Calculated minimum direct gap and mean nearest-neighbour distance for films that contain aluminium

For 15 films that contain aluminium we calculated minimum direct gap and mean nearest-neighbour distance with r2SCAN, using VASP 6.6.1, and collected the results in the table.

```
crystal	crystal structure	film	minimum direct gap (eV)	mean nearest-neighbour distance (Å)
AlBN2(11-20)	R3m	7.1 Å	2.795	1.59
TaAlO4(001)	P2/c	4.9 Å	3.183	1.83
AlGa2N3(100)	Cmc2_1	9.5 Å	2.657	1.88
Al2GaInN4(010)	Cm	8.1 Å	1.893	1.89
ScAlO3(11-20)	R-3	10.0 Å	4.117	1.90
Al3GaInP5(11-20)	R3m	3.9 Å	2.544	2.30
Al5As3P2(11-20)	R3m	7.9 Å	1.761	2.38
Al4SbAsP2(11-20)	R3m	6.1 Å	0.327	2.39
Al2SbP(11-20)	R3m	8.3 Å	1.527	2.42
Al5SbAs3P(11-20)	R3m	8.1 Å	1.551	2.43
Al3Ga2As5(11-20)	R3m	8.0 Å	1.782	2.43
AlInSbP(11-20)	R3m	6.4 Å	0.755	2.47
Al2InSb3(11-20)	P3m1	4.4 Å	1.706	2.65
Al3Ga2Sb5(11-20)	R3m	8.7 Å	1.410	2.65
AlInTl2Se4(100)	I-42m	12.0 Å	1.242	2.66
```

Of all entries, ScAlO3(11-20) has the largest minimum direct gap (4.117 eV) and Al4SbAsP2(11-20) the smallest minimum direct gap (0.327 eV). There is a tendency for the minimum direct gap to be smaller in crystals whose mean nearest-neighbour distance is larger. Al2InSb3(11-20) and Al4SbAsP2(11-20) go against this. The mean nearest-neighbour distance is 2.65 Å for Al2InSb3(11-20) and 2.39 Å for Al4SbAsP2(11-20), while the minimum direct gap is 1.706 eV for Al2InSb3(11-20) and 0.327 eV for Al4SbAsP2(11-20), so Al2InSb3(11-20) has the larger minimum direct gap despite its larger mean nearest-neighbour distance.